### Calculated density and volume per atom of crystals that contain bismuth

This table gives density and volume per atom for 9 crystals that contain bismuth. None of these values are measured. They come from PBE calculations carried out in VASP. The mean atomic mass is included for reference. It is fixed by the formula, not computed.

```
crystal    structure  density (g/cm³)  volume per atom (Å³)  mean atomic mass (u)
BiSb4           R-3m            6.162                 37.51                   139
Si2Bi2Se        P6mm            6.570                 27.96                   111
BeBi2Se6       P-3m1            7.133                 23.30                   100
InBBi2         P-4m2            7.542                 29.92                   136
InBiO4          P2/c            7.828                 13.71                    65
BiS             R-3m            7.929                 25.24                   121
Bi4Te          Im-3m            8.492                 37.68                   193
B2Bi3          F-43m            9.017                 23.89                   130
ZnBi3     Cu3Au type            9.952                 28.88                   173
```

The mean atomic mass and the volume per atom tend to go together in this table: a higher mean atomic mass usually comes with a larger volume per atom. Compare B2Bi3 with Si2Bi2Se. Although B2Bi3 has the higher mean atomic mass (130 u versus 111 u), its volume per atom of 23.89 Å³ is smaller than the 27.96 Å³ of Si2Bi2Se. Looking at the volume per atom column, the largest value is 37.68 Å³ for Bi4Te and the smallest is 13.71 Å³ for InBiO4.